**Volumes per atom of crystals that contain silicon**

Using PET-OMat-S in UPET, we calculated the volumes per atom of 15 crystals that contain silicon, and the results are listed below. Unlike the other columns, the mean atomic mass comes straight from the formula rather than from the calculations.

```
crystal,structure,mean atomic mass (u),volume per atom (Å³)
NiRu3Si4,Pm,59,13.308
Pd3PtSi4,Pm,78,15.151
Co5Si3Ge2,C2/m,52,11.554
NbSiC2,Ima2,36,12.513
ZrTiVSi6,P2,40,14.555
W2SiN,P4/mmm,102,13.198
SiGeO4,I4_1md,27,8.888
VMo2Si5Ge,I4mm,51,13.630
PtSiSnC,P3m1,88,16.756
ZrNi2Si2,I4/mmm,53,13.764
HfTi3Si2Ge2,Fmmm,65,16.260
Pd2Ir2Si3Ge,Pm,94,15.268
La5Si3,I4/mcm,97,27.927
Co2PtRuSi8,Pmm2,53,14.295
Co3NiSi8,C2/m,38,12.850
```

In most cases, the crystals with a larger volume per atom also show a higher mean atomic mass. Counterexample: ZrTiVSi6, volume per atom 14.555 Å³, mean atomic mass 40 u, against W2SiN, volume per atom 13.198 Å³, mean atomic mass 102 u. The volume per atom is larger for ZrTiVSi6, the mean atomic mass lower.

The largest volume per atom in the table belongs to La5Si3 (27.927 Å³). The smallest volume per atom belongs to SiGeO4 (8.888 Å³). The volume per atom of NiRu3Si4 is 13.308 Å³, almost the same as the 13.198 Å³ of W2SiN. Their mean atomic mass values are clearly apart, though, at 59 u and 102 u.